### Calculated defect formation energy and maximum shift of a host atom for point defects in crystals that contain yttrium

The following 8 point defects in crystals that contain yttrium were calculated with r2SCAN in VASP, and the table reports their defect formation energy and maximum shift of a host atom.

| crystal | crystal structure | defect | defect formation energy (eV) | max. shift of a host atom (Å) |
|---|---|---|---|---|
| Y2Pd2Pb | P4/mbm | Pd interstitial, cell of 31 atoms | 0.61 | 0.556 |
| YB2 | P6/mmm | O interstitial, cell of 25 atoms | −2.33 | 0.427 |
| Y | hcp | Y interstitial, cell of 37 atoms | 2.41 | 0.408 |
| Y2PCl3 | P4/mmm | Cl interstitial, cell of 25 atoms | −0.15 | 0.400 |
| LuYCl6 | P-6 | Y interstitial, cell of 25 atoms | 1.97 | 0.228 |
| Y6AlGaC2 | Fm-3m | Y vacancy, cell of 29 atoms | 4.04 | 0.144 |
| YMg2 | P6_3/mmc | Y-on-Mg antisite (site 1 of 2), cell of 36 atoms | 0.31 | 0.090 |
| YSe | rock salt | Y vacancy, cell of 31 atoms | −3.58 | 0.035 |

In this set of crystals, the maximum shift of a host atom shows no clear dependence on the defect formation energy. The defect formation energy is highest for the Y vacancy in Y6AlGaC2 and lowest for the Y vacancy in YSe, with values of 4.04 eV and −3.58 eV respectively.